**Values of minimum direct gaps in a set of crystals of space group P-4m2**

We calculated the minimum direct gaps of 9 crystals of space group P-4m2 with LAK, using VASP, and list them in the following table. All calculations used structures relaxed beforehand with PBEsol. Unlike the calculated columns, the mean atomic mass comes from the formula.

\begin{tabular}{lrr}
\hline
crystal & minimum direct gap (eV) & mean atomic mass (u) \\
\hline
LuNbO4 & 2.7 & 55.3 \\
Zr3HfS8 & 1.4 & 59.1 \\
SiGeSn2O8 & 3.3 & 38.8 \\
ZrTiSe4 & 0.5 & 75.8 \\
ZnCdO2 & 0.6 & 52.4 \\
YTaO4 & 3.5 & 55.6 \\
ZnCdSe2 & 1.8 & 83.9 \\
ZrHfSi2O8 & 4.1 & 37.8 \\
ScTaO4 & 3.6 & 48.3 \\
\hline
\end{tabular}

Crystals with a larger minimum direct gap tend to have a lower mean atomic mass. YTaO4 runs against this trend: its minimum direct gap is larger than that of ZnCdO2 (3.5 eV against 0.6 eV), yet its mean atomic mass is higher (55.6 u against 52.4 u). Values of minimum direct gap range from 0.5 eV for ZrTiSe4 to 4.1 eV for ZrHfSi2O8.